Calculations with revPBE in FLEUR MaX-R8.1 gave the band gaps listed here. The table holds 12 crystals of space group Fm-3m that contain chlorine. The structures used here come from an earlier relaxation with PBEsol. Unlike the other columns, the mean atomic mass is not computed. The formula gives it.

```
crystal     band gap (eV)  mean atomic mass (u)
Cs2NaYCl6            5.23                 59.04
Cs2LiYCl6            5.03                 57.44
Na6CdCl8             4.45                 35.60
Cs2NaAlCl6           4.36                 52.85
Cs2YAgCl6            3.97                 67.53
Cs2NaInCl6           3.35                 61.63
Cs2NaSbCl6           3.13                 62.33
Cs2TeCl6             2.69                 67.35
K2SnCl6              2.55                 45.51
K2TiCl6              2.14                 37.64
Cs2AgSbCl6           1.27                 70.81
K2MoCl6              0.00                 42.98
```

The band gap ranges from 0.00 eV for K2MoCl6 to 5.23 eV for Cs2NaYCl6. In this table, mean atomic mass and band gap show no clear relation.